### The change in volume per atom and distance to the site's neighbours of calcium-doped crystals

Here are the change in volume per atom and distance to the site's neighbours I calculated for 6 calcium-doped crystals, using PBE as implemented in Quantum ESPRESSO.

```
crystal,crystal structure,defect,change in volume (%),mean distance to neighbours (Å)
Sr2LiCoN2,P4_2/mnm,"Ca-doped, cell of 24 atoms",3.5,2.2385
Sr3Ti2O7,I4/mmm,"Ca-doped, cell of 24 atoms",-0.9,2.7609
La2AlGaO6,R-3,"Ca-doped, cell of 30 atoms",-0.8,2.3881
SrGe2,CdI2 type,"Ca-doped, cell of 27 atoms",-0.9,3.1524
SrIn2,P6_3/mmc,"Ca-doped, cell of 24 atoms",-1.1,3.6183
SrTiO3,P4mm,"Ca-doped, cell of 30 atoms",-0.1,2.7890
```

The distance to the site's neighbours and the change in volume per atom broadly run against each other here, so that a larger distance to the site's neighbours usually comes with a smaller change in volume per atom. An example that does not follow the pattern is Ca-doped SrTiO3, whose distance to the site's neighbours of 2.7890 Å exceeds the 2.7609 Å of Ca-doped Sr3Ti2O7, while the change in volume per atom of Ca-doped SrTiO3 (-0.1 %) is larger than that of Ca-doped Sr3Ti2O7 (-0.9 %).